Crystals of three elements: calculated mean nearest-neighbour distance and minimum optical phonon frequency

The table lists the mean nearest-neighbour distance and minimum optical phonon frequency of 12 crystals of three elements, which we calculate with PBEsol in VASP 6.6.1.

| crystal | mean nearest-neighbour distance (Å) | min. optical phonon at Γ (cm⁻¹) |
|---|---|---|
| KZnP (P6_3/mmc) | 2.70 | 57.6 |
| SiGeO4 (I-4m2) | 1.80 | 256.8 |
| Sr2CaS3 (P-3m1) | 2.92 | 92.6 |
| ZrCuPb2 (P4/nmm) | 2.86 | 30.1 |
| CdPbS2 (Pmmn) | 2.73 | -40.8 |
| NiCu2Ag (P4mm) | 2.50 | 114.9 |
| ZrGeO4 (P4/nbm) | 1.86 | 140.2 |
| Sr2OsH6 (Fm-3m) | 1.94 | 132.4 |
| MgZn3Se4 (R3m) | 2.45 | 40.3 |
| CaGeO3 (R-3c) | 1.83 | 51.9 |
| CeTeO (half-Heusler) | 2.87 | -129.7 |
| TaNbC (P3m1) | 2.18 | 149.9 |

We see mean nearest-neighbour distance and minimum optical phonon frequency move in opposite directions in most rows: a crystal with a larger mean nearest-neighbour distance usually has a lower minimum optical phonon frequency. Sr2CaS3 and CdPbS2 go against this tendency: Sr2CaS3 has the larger mean nearest-neighbour distance (2.92 Å against 2.73 Å), yet its minimum optical phonon frequency is higher, 92.6 cm⁻¹ against -40.8 cm⁻¹. Likewise, NiCu2Ag shows the larger mean nearest-neighbour distance (2.50 Å, compared with 1.83 Å for CaGeO3), while its minimum optical phonon frequency is higher: 114.9 cm⁻¹ against 51.9 cm⁻¹ for CaGeO3. Where the phonon table shows a negative frequency, we read it as an imaginary one. It indicates that the structure, in this form, is not stable.